## Calculated values of longitudinal speed of sound, density, Young's modulus and bulk modulus for crystals that contain thallium

This brief records the longitudinal speed of sound, density, Young's modulus and bulk modulus calculated for 14 crystals that contain thallium. All values came from r2SCAN calculations run in VASP 6.6.1.

\begin{tabular}{lrrrr}
\hline
crystal & longitudinal speed of sound (km/s) & density (g/cm³) & Young's modulus (GPa) & bulk modulus (GPa) \\
\hline
LaTlHg2 (Heusler) & 2.46 & 11.552 & 31.0 & 55.3 \\
TlMo3N (Pm-3m) & 5.97 & 11.489 & 317.2 & 244.6 \\
TlBiO3 (cubic perovskite) & 4.54 & 9.914 & 162.7 & 119.5 \\
CaTl3 (Cu3Au type) & 2.40 & 9.638 & 38.0 & 36.4 \\
Ti3TlN (Pm-3m) & 4.76 & 8.144 & 42.4 & 165.1 \\
LuTlSe2 (R-3m) & 3.17 & 7.942 & 66.3 & 44.3 \\
TlAgS (Pnma) & 2.48 & 7.842 & 29.2 & 33.9 \\
TlI (CsCl type) & 2.10 & 7.196 & 22.6 & 20.1 \\
TlCuTe2 (P-4m2) & 3.10 & 6.887 & 44.3 & 44.0 \\
Y3TlC (Pm-3m) & 5.12 & 6.779 & 165.1 & 83.3 \\
Sc3TlC (Pm-3m) & 5.99 & 6.218 & 208.0 & 104.5 \\
InTlS2 (I4/mcm) & 2.88 & 6.090 & 37.3 & 31.5 \\
KTlBr2 (P-3m1) & 2.42 & 4.555 & 18.2 & 17.5 \\
KTlCl2 (P-3m1) & 2.77 & 4.062 & 21.0 & 20.6 \\
\hline
\end{tabular}

Crystals with a higher Young's modulus mostly had a higher bulk modulus as well. Y3TlC and Ti3TlN went against this tendency. Y3TlC had the higher Young's modulus (165.1 GPa against 42.4 GPa), yet its bulk modulus (83.3 GPa) was lower than that of Ti3TlN (165.1 GPa).